## Density of states near the Fermi level and formation energy for a set of crystals that contain aluminium

The table below lists the density of states near the Fermi level and formation energy of 19 crystals that contain aluminium, as calculated with PBEsol in GPAW 26.7.0. The mean atomic mass requires no calculation of the kind described above, since it is fixed by the formula.

| crystal | mean atomic mass (u) | DOS within 0.2 eV of the Fermi level (states/eV per atom) | formation energy (eV/atom) |
|---|---|---|---|
| Al4Ni3Pt (P4/mmm) | 59.9 | 0.409 | -0.73 |
| Al4TeSeS2 (Fmm2) | 47.3 | 0.101 | -0.43 |
| Al2Ga2PdGe (R3m) | 62.1 | 0.303 | -0.27 |
| Al2CuPt (P-3m1) | 78.1 | 0.407 | -0.45 |
| Sc3Al (P6_3/mmc) | 40.5 | 1.505 | -0.28 |
| Al5Cu3Ag2 (C2/m) | 54.1 | 0.216 | -0.15 |
| LiZnAl (P4mm) | 33.1 | 0.354 | 0.01 |
| AlCuAu2 (I-4m2) | 121.1 | 0.250 | -0.28 |
| Li3Al (I4/mmm) | 12.0 | 0.398 | -0.07 |
| Al5Co (P4/mmm) | 32.3 | 0.425 | -0.20 |
| AlFe2Cu (Pmmm) | 50.6 | 0.556 | -0.09 |
| Nb2AlC (P6_3/mmc) | 56.2 | 0.397 | -0.60 |
| TiAl3Ni3Mo (R3m) | 50.1 | 0.510 | -0.37 |
| ZrAlInC (P-6m2) | 61.3 | 0.539 | -0.30 |
| Al2Ga5Ge (P3m1) | 59.4 | 0.294 | 0.18 |
| AlGe2Sn (Pmm2) | 72.7 | 0.398 | 0.15 |
| CaAl2Si2 (P-3m1) | 30.0 | 0.146 | -0.31 |
| Al3InAg2 (Fmm2) | 68.6 | 0.377 | 0.01 |
| Al6Co2Ni (P-3m1) | 37.6 | 0.601 | -0.33 |

Among these crystals, Al2Ga5Ge has the highest formation energy and Al4Ni3Pt the lowest. No consistent connection between the density of states near the Fermi level and the formation energy can be discerned in these data.

With densities of states near the Fermi level of 0.398 states/eV per atom and 0.397 states/eV per atom, Li3Al and Nb2AlC are almost alike in this respect, yet the formation energy is -0.07 eV/atom for the one and -0.60 eV/atom for the other. The mean formation energy is 0.02 eV/atom among the 3 crystals that contain germanium and -0.29 eV/atom among the rest.